## Calculated band gaps for crystals that contain germanium

The table lists the band gaps of 13 crystals that contain germanium, calculated with PBEsol in FLEUR. The crystal structures had been relaxed with rev-vdW-DF2 before these calculations. Unlike the other columns, the mean atomic mass was derived from the formula rather than calculated. PBEsol typically underestimates band gaps relative to measurement.

```
crystal              mean atomic mass (u)  band gap (eV)
Sc2GeSb2Te7 (P-3m1)                 108.3          0.194
GeBi2Te3Se (R3m)                    136.1          0.308
Sc2GeSb2Se7 (P-3m1)                  79.9          0.349
Ge3SnS4 (Pm)                         58.1          0.886
Ge2BiSbSe5 (P3m1)                    96.8          0.154
GeSb2Te2S2 (R3m)                     90.8          0.558
Ge2SeS (Pmn2_1)                      64.1          0.732
InGe2SbTe5 (P-3m1)                  113.3          0.000
GeBi2Te4 (R3m)                      143.0          0.298
Sc2GeSb2S7 (P-3m1)                   52.5          0.636
Ge3SnSe4 (Pm)                        81.6          0.536
GeSnTeSe (R3m)                       99.5          0.321
Ge8Te2Se3S3 (Pm)                     73.1          0.332
```

Among these crystals, the band gap was largest for Ge3SnS4, with 0.886 eV, and smallest for InGe2SbTe5, with 0.000 eV. Across the table, the mean atomic mass mostly decreased where the band gap increased. The comparison of GeBi2Te3Se with Ge2BiSbSe5 ran counter to this: a band gap of 0.308 eV against 0.154 eV came with a mean atomic mass of 136.1 u against 96.8 u, so the mean atomic mass of GeBi2Te3Se was higher. The band gap decreased monotonically down the group in the series Sc2GeSb2S7 0.636 eV, Sc2GeSb2Se7 0.349 eV, Sc2GeSb2Te7 0.194 eV. For the 5 crystals that contain sulfur, the mean band gap came to 0.629 eV. For the remaining crystals it came to 0.270 eV.